# Defect formation energy, maximum shift of a host atom, density of states near the Fermi level and outward shift of the neighbours of point defects in crystals that contain zinc

The following table gives the defect formation energy, maximum shift of a host atom, density of states near the Fermi level and outward shift of the neighbours of 14 point defects in crystals that contain zinc, as calculated with PBEsol in the unnamed plane-wave code.

```
crystal	crystal structure	defect	defect formation energy (eV)	max. shift of a host atom (Å)	DOS within 0.4 eV of the Fermi level (states/eV per atom)	mean outward shift of neighbours (Å)
Mg3MnZn2O6	P3m1	Mg vacancy (site 1 of 3), cell of 35 atoms	5.510	0.768	0.116	0.154
ZnSnSbAs	R3m	As-on-Sn antisite, cell of 28 atoms	0.654	0.102	0.138	-0.096
SrZn2Sb2	P-3m1	Sb vacancy, cell of 29 atoms	2.240	1.075	0.140	-0.384
Ba3Zn2Au2P4	P-3m1	P-on-Au antisite, cell of 33 atoms	0.984	0.089	0.218	0.026
ZnCu	R-3m	Cu vacancy, cell of 31 atoms	1.007	0.051	0.281	-0.019
ZnCuAgPt	Pmm2	Zn vacancy, cell of 31 atoms	1.379	0.093	0.351	-0.031
La2MgZn3Al4	P-4m2	Mg-on-La antisite, cell of 30 atoms	2.715	0.066	0.368	-0.006
Mn2ZnO6	P-31m	O vacancy, cell of 26 atoms	0.880	0.285	0.391	0.268
Li6ZnAg	R-3m	Li-on-Ag antisite, cell of 32 atoms	0.596	0.083	0.426	0.083
ZnAgPt2	Pmmm	Zn vacancy, +1% biaxial strain in the (100) plane, cell of 31 atoms	2.660	0.112	0.468	-0.033
ZnPdRuPb	P4mm	Pb-on-Ru antisite, cell of 32 atoms	1.312	0.226	0.518	0.152
LiZnPt6	P4/mmm	Pt vacancy (next to 2 Li, 8 Pt and 2 Zn), cell of 31 atoms	1.757	0.090	0.700	-0.041
Ti2ZnSn	Pmmm	Zn vacancy, cell of 31 atoms	2.081	0.062	0.831	-0.005
Th3LaZn2	Fmm2	Zn vacancy, cell of 23 atoms	1.263	0.123	1.201	0.123
```

For these crystals, the maximum shift of a host atom was not a useful guide to the density of states near the Fermi level, as the two showed no clear relation. Among these crystals, the Mg vacancy in Mg3MnZn2O6 had the lowest density of states near the Fermi level (0.116 states/eV per atom) and the Zn vacancy in Th3LaZn2 the highest (1.201 states/eV per atom). Although the maximum shift of a host atom of the P-on-Au antisite in Ba3Zn2Au2P4, 0.089 Å, was close to that of the Pt vacancy in LiZnPt6, 0.090 Å, their density of states near the Fermi level differed markedly, at 0.218 states/eV per atom and 0.700 states/eV per atom. The defect energies were calculated for neutral defects, with atoms exchanged against the pure elements.